This table holds maximum atomic spin moments for 16 crystals that contain cobalt. The values come from PW91 calculations in GPAW. Crystal structures come from a prior relaxation with PBEsol. The column for mean atomic mass is derived from the formula alone.

```
crystal	mean atomic mass (u)	max. spin moment of an atom (μB)
Fe2Co3Cu2Pt7 (P4mm)	127.22	2.840
Fe2Co3Ni2Pt7 (P4mm)	126.53	2.813
Mn2Co3Au3 (P-4m2)	109.70	3.596
MnCoBi (Pnma)	107.62	3.273
TaCo3 (I4/mmm)	89.44	0.906
FeCo2Pd5 (Pm)	88.23	2.965
MnCo2Pd5 (Pm)	88.11	3.555
CoCu5AgPt (Pmm2)	84.95	1.442
CoRh (P-6m2)	80.92	1.777
HfCoNiSi2 (I-4m2)	70.46	0.279
NbCo10Mo (R-3)	64.85	1.089
FeCo (CsCl type)	57.39	2.715
Co6GeSnC2 (P4/mmm)	56.90	0.410
MnCoP (Pnma)	48.28	2.511
ZnCoO3 (R-3)	34.46	0.658
BeCo (CsCl type)	33.97	0.207
```

As a rule, a higher mean atomic mass goes with a larger maximum atomic spin moment in this table. TaCo3 runs against this: its mean atomic mass is higher than that of FeCo (89.44 u against 57.39 u), but its maximum atomic spin moment is smaller (0.906 μB against 2.715 μB). TaCo3 (89.44 u) and MnCo2Pd5 (88.11 u) nearly match in mean atomic mass. In maximum atomic spin moment they differ clearly, 0.906 μB against 3.555 μB.